This table gives calculated longitudinal speed of sound, lattice parameter c, volume per atom and elastic constant C13 for 15 crystals with the wurtzite structure. The method is PET-OMat-S, and the calculations were done in UPET.

\begin{tabular}{lrrrr}
\hline
crystal & longitudinal speed of sound (km/s) & c (Å) & volume per atom (Å³) & C13 (GPa) \\
\hline
HgTe & 2.589 & 7.71 & 37.023 & 18.1 \\
CdTe & 3.001 & 7.67 & 36.371 & 19.3 \\
MnSe & 4.032 & 6.85 & 26.148 & 37.4 \\
CdS & 4.080 & 6.83 & 26.173 & 37.2 \\
AlAs & 5.800 & 6.64 & 23.555 & 30.1 \\
SiGe & 6.078 & 6.50 & 21.947 & 23.8 \\
MgS & 6.226 & 6.47 & 23.078 & 42.6 \\
WN & 5.546 & 6.41 & 11.948 & 179.6 \\
ZnS & 5.468 & 6.31 & 20.225 & 41.3 \\
BSb & 5.913 & 6.13 & 18.350 & 32.0 \\
CdO & 4.410 & 5.81 & 17.076 & 75.3 \\
CuO & 5.323 & 5.34 & 11.534 & 116.0 \\
BP & 11.169 & 5.31 & 11.773 & 23.6 \\
MgO & 7.944 & 5.13 & 12.206 & 85.9 \\
AlN & 10.505 & 5.01 & 10.633 & 85.7 \\
\hline
\end{tabular}

The volume per atom mostly runs against the elastic constant C13. A higher elastic constant C13 usually comes with a smaller volume per atom. Compare MgS with BP. With 42.6 GPa against 23.6 GPa, MgS has the higher elastic constant C13. Its volume per atom, however, is larger, at 23.078 Å³ against 11.773 Å³. The elastic constant C13 is highest for WN, at 179.6 GPa, and lowest for HgTe, at 18.1 GPa.